### Comparison of crystals of space group Pm-3m by longitudinal speed of sound, Poisson's ratio and Debye temperature

Below are 14 crystals of space group Pm-3m with their longitudinal speed of sound, Poisson's ratio and Debye temperature, each calculated in VASP 6.6.1 using PBEsol.

```json
[
  {"crystal": "ZnCu3O4", "longitudinal speed of sound (km/s)": 6.1, "Poisson's ratio": 0.388, "elastic Debye temperature (K)": 418},
  {"crystal": "Fe4N", "longitudinal speed of sound (km/s)": 5.6, "Poisson's ratio": 0.326, "elastic Debye temperature (K)": 442},
  {"crystal": "CsNa3I4", "longitudinal speed of sound (km/s)": 2.5, "Poisson's ratio": 0.301, "elastic Debye temperature (K)": 127},
  {"crystal": "La4PTe3", "longitudinal speed of sound (km/s)": 4.1, "Poisson's ratio": 0.294, "elastic Debye temperature (K)": 234},
  {"crystal": "CaSn3Se4", "longitudinal speed of sound (km/s)": 4.1, "Poisson's ratio": 0.273, "elastic Debye temperature (K)": 255},
  {"crystal": "Pb4SeS3", "longitudinal speed of sound (km/s)": 3.6, "Poisson's ratio": 0.271, "elastic Debye temperature (K)": 222},
  {"crystal": "ZrV3N4", "longitudinal speed of sound (km/s)": 9.0, "Poisson's ratio": 0.263, "elastic Debye temperature (K)": 802},
  {"crystal": "YIn3N4", "longitudinal speed of sound (km/s)": 6.3, "Poisson's ratio": 0.245, "elastic Debye temperature (K)": 515},
  {"crystal": "Mg4Te3S", "longitudinal speed of sound (km/s)": 4.8, "Poisson's ratio": 0.231, "elastic Debye temperature (K)": 325},
  {"crystal": "ZrV3C4", "longitudinal speed of sound (km/s)": 9.4, "Poisson's ratio": 0.222, "elastic Debye temperature (K)": 863},
  {"crystal": "Sc3InB", "longitudinal speed of sound (km/s)": 6.0, "Poisson's ratio": 0.219, "elastic Debye temperature (K)": 441},
  {"crystal": "ZrTa3C4", "longitudinal speed of sound (km/s)": 7.0, "Poisson's ratio": 0.213, "elastic Debye temperature (K)": 623},
  {"crystal": "Y3TiN4", "longitudinal speed of sound (km/s)": 8.0, "Poisson's ratio": 0.200, "elastic Debye temperature (K)": 687},
  {"crystal": "Ca3PN", "longitudinal speed of sound (km/s)": 7.3, "Poisson's ratio": 0.172, "elastic Debye temperature (K)": 550}
]
```

Of all entries, CsNa3I4 shows the lowest Debye temperature, 127 K, and ZrV3C4 the highest Debye temperature, 863 K. As a rule, where the longitudinal speed of sound is higher, the Debye temperature is higher too. Compare ZnCu3O4 with Fe4N: the longitudinal speed of sound of ZnCu3O4 is higher at 6.1 km/s (against 5.6 km/s), but its Debye temperature of 418 K is lower than the 442 K of Fe4N. The 3 crystals that contain zirconium have a mean Debye temperature of 763 K, the rest 383 K.